**The band gaps of crystals of two elements**

Using the unnamed code and HSEsol, we calculated the band gaps for 10 crystals of two elements, and the table shows the results. For the geometry, an earlier relaxation with rVV10 was used. The mean atomic mass is simply worked out from the formula, not calculated like the other properties.

\begin{tabular}{lrrr}
\hline
crystal & structure & band gap (eV) & mean atomic mass (u) \\
\hline
WTe2 & R3m & 1.28 & 146 \\
WSe2 & R3m & 1.46 & 114 \\
WS2 & R3m & 1.51 & 83 \\
SnO & Cmce & 2.06 & 67 \\
SnO & Pmn2\_1 & 2.12 & 67 \\
FeCl3 & R-3 & 2.96 & 41 \\
CdCl2 & R-3m & 4.50 & 61 \\
BN & P6\_3/mmc & 4.78 & 12 \\
ScCl3 & R-3 & 5.00 & 38 \\
MgO & rock salt & 6.11 & 20 \\
\hline
\end{tabular}

MgO has the largest band gap in the table, at 6.11 eV, and WTe2 the smallest, at 1.28 eV. Look down the table and a trend appears: crystals whose band gap is larger usually have a mean atomic mass that is lower. Not every crystal fits. CdCl2 has a band gap of 4.50 eV and FeCl3 one of 2.96 eV, so the band gap of CdCl2 is larger. Yet the mean atomic mass of CdCl2 is higher: 61 u against 41 u. Down the group, the band gap drops steadily: WS2 1.51 eV, WSe2 1.46 eV, WTe2 1.28 eV. Among the 3 crystals that contain tungsten, the mean band gap is 1.42 eV. The remaining crystals average 3.93 eV.